**Calculated band gap, electron affinity and ionisation energy of films with (11-20) faces**

For 8 films with (11-20) faces I computed band gap, electron affinity and ionisation energy at the rev-vdW-DF2 level in CP2K 2026.2. The table gives the values. The crystal structures were relaxed beforehand with PBEsol.

| crystal | crystal structure | film | band gap (eV) | electron affinity (eV) | ionisation energy (eV) |
|---|---|---|---|---|---|
| NaTaO3(11-20) | R3c | 11.0 Å | 3.07 | 3.7 | 6.79 |
| Cd2SeS(11-20) | R3m | 4.2 Å | 1.98 | 4.0 | 5.96 |
| Al2AsP(11-20) | R3m | 7.9 Å | 1.29 | 4.5 | 5.77 |
| Ga3AlN4(11-20) | P3m1 | 4.7 Å | 1.38 | 4.4 | 5.74 |
| Al2GaAs2P(11-20) | P3m1 | 7.9 Å | 1.15 | 4.3 | 5.49 |
| CdHgTeSe(11-20) | R3m | 4.5 Å | 1.43 | 3.9 | 5.36 |
| Al3InSb3As(11-20) | R3m | 13.0 Å | 0.37 | 4.4 | 4.80 |
| CaScTlN2(11-20) | R3m | 3.4 Å | 0.86 | 2.4 | 3.26 |

I find the largest band gap for NaTaO3(11-20) (3.07 eV) and the smallest for Al3InSb3As(11-20) (0.37 eV). As a rule, the ionisation energy is higher where the band gap is larger, though not in every case. An exception is CdHgTeSe(11-20): its band gap (1.43 eV) is larger than that of Al2AsP(11-20) (1.29 eV), yet its ionisation energy (5.36 eV) is lower than that of Al2AsP(11-20) (5.77 eV). I separated the 3 crystals that contain arsenic from the rest. Their mean band gap is 0.94 eV, that of the rest 1.74 eV.